### Crystals of three elements: volume per atom, density and density of states near the Fermi level

We list below the volume per atom, density and density of states near the Fermi level of 19 crystals of three elements. None of these numbers is measured: all come from optB86b-vdW calculations run in VASP.

```
crystal,structure,volume per atom (Å³),density (g/cm³),DOS within 0.2 eV of the Fermi level (states/eV per atom)
GePb2C,R3m,25.9,8.007,0.284
CoAgSn8,C222,24.0,7.728,0.473
MnPtSb,half-Heusler,19.8,10.418,0.278
ZrHf2N,Cmmm,17.4,11.019,0.459
LiCdAu6,P4/mmm,17.2,15.701,0.313
Si2GeC,R3m,15.2,3.854,0.229
WSO,Cmmm,14.4,8.936,0.368
Ti2Cu3Ag,P3m1,14.3,7.626,0.840
AlCu2Ag,P4mm,13.8,7.872,0.265
Al2CuRh3,P4/mmm,13.2,8.968,0.506
Co2NiSn,P4/mmm,12.7,9.679,1.348
ZrHf2C3,I4/mmm,12.6,10.646,0.137
AlNi4Ge3,Im-3m,12.5,7.947,0.451
Hf3C2N,P-3m1,12.1,13.067,0.161
Nb3CN2,Amm2,11.9,7.425,0.258
HfNbC2,P4/mmm,11.8,10.366,0.307
VCrNi8,P4/m,10.8,8.836,1.333
ZrTi2N3,I4/mmm,10.5,6.058,0.393
WMoN2,Pmc2_1,10.1,12.666,0.418
```

If we sort the crystals by density of states near the Fermi level, their density follows no clear pattern. The mean density of states near the Fermi level is 1.044 states/eV per atom for the 3 crystals that contain nickel and 0.356 states/eV per atom for all the others.